In this exercise we work with 10 crystals with the cubic perovskite structure, whose volume per atom, longitudinal speed of sound, elastic constant C11 and transverse speed of sound were computed at the PET-OMat-S level in UPET 0.3.1.

```
crystal  volume per atom (Å³)  longitudinal speed of sound (km/s)  C11 (GPa)  transverse speed of sound (km/s)
CsCdBr3                35.529                                2.99         44                               1.6
KZnF3                  14.094                                5.47        118                               2.9
KPdF3                  15.895                                4.79        122                               2.3
RbBiO3                 16.334                                4.91        206                               3.0
LaTlO3                 15.931                                4.67        227                               2.2
PbTiO3                 12.522                                6.00        277                               3.3
BaZrO3                 15.188                                6.68        284                               3.9
BaTaO3                 14.057                                5.74        330                               3.1
SrHfO3                 14.173                                6.30        336                               3.6
LiTaO3                 12.419                                7.28        447                               4.0
```

Of all entries, CsCdBr3 shows the largest volume per atom (35.529 Å³), while LiTaO3 shows the smallest (12.419 Å³). If the rows are compared pairwise, the one with the larger volume per atom usually has the lower longitudinal speed of sound. Against the tendency, BaZrO3 combines a larger volume per atom than BaTaO3 (15.188 Å³ against 14.057 Å³) with a longitudinal speed of sound that is higher (6.68 km/s against 5.74 km/s).